### A look at maximum zone-centre phonon frequency without LO shift and volume per atom in crystals of the Cu3Au type

Using VASP and rev-vdW-DF2, we calculated the maximum zone-centre phonon frequency without LO shift and volume per atom for 6 crystals of the Cu3Au type, and the table shows the results. The mean atomic mass is not a calculated result. It follows directly from each crystal's formula.

```
crystal  mean atomic mass (u)  max. phonon at Γ, no LO shift (cm⁻¹)  volume per atom (Å³)
NiPd3                   94.49                                 233.8                  14.0
Pd3Sn                  109.49                                 199.4                  16.1
LiAl3                   21.97                                 361.8                  16.3
LaPd3                  114.54                                 156.6                  18.5
LaZn3                   83.76                                 148.1                  21.9
LaIn3                  120.84                                 140.5                  27.0
```

A higher maximum zone-centre phonon frequency without LO shift mostly comes with a smaller volume per atom. LiAl3 and NiPd3 go against this trend. LiAl3 has the higher maximum zone-centre phonon frequency without LO shift (361.8 cm⁻¹ against 233.8 cm⁻¹), yet its volume per atom is larger, at 16.3 Å³ against 14.0 Å³.

Among the 3 crystals that contain lanthanum, the mean volume per atom is 22.5 Å³. The remaining crystals average 15.5 Å³. Of all the crystals here, LaIn3 has the largest volume per atom (27.0 Å³) and NiPd3 the smallest (14.0 Å³).